### The band gap and ionisation energy of films that contain oxygen

The following table gives calculated band gap and ionisation energy for 12 films that contain oxygen. The calculations used PBEsol as implemented in VASP.

```
crystal,crystal structure,film,band gap (eV),ionisation energy (eV)
KTcO4(001),I4_1/a,12.6 Å,3.358,7.64
TaVCdO6(010),Cm,3.7 Å,2.654,7.52
SiGeO4(100),Pmn2_1,4.2 Å,0.339,7.28
GeTe2O6(010),P2_1/c,10.3 Å,2.527,6.86
In2O3(0001),R-3c,7.3 Å,1.603,6.77
Al2O3(11-20),R3m,4.5 Å,2.871,6.43
TiSiO4(100),Pmn2_1,8.4 Å,2.216,6.23
AlGaO3(10-11),R-3,4.0 Å,2.605,6.22
AlBiO3(11-20),R-3,5.0 Å,2.720,5.91
NbCoO4(110),C2/m,7.2 Å,0.237,5.83
TaNO(110),P2_1/c,7.0 Å,1.722,5.43
NaHO(010),P2_1/m,8.4 Å,2.704,4.20
```

No consistent trend connects the band gap with the ionisation energy in this table. The ionisation energy ranges from 4.20 eV for NaHO(010) to 7.64 eV for KTcO4(001). Although their band gap is almost equal (2.720 eV for AlBiO3(11-20), 2.704 eV for NaHO(010)), the two crystals differ markedly in ionisation energy, with 5.91 eV and 4.20 eV.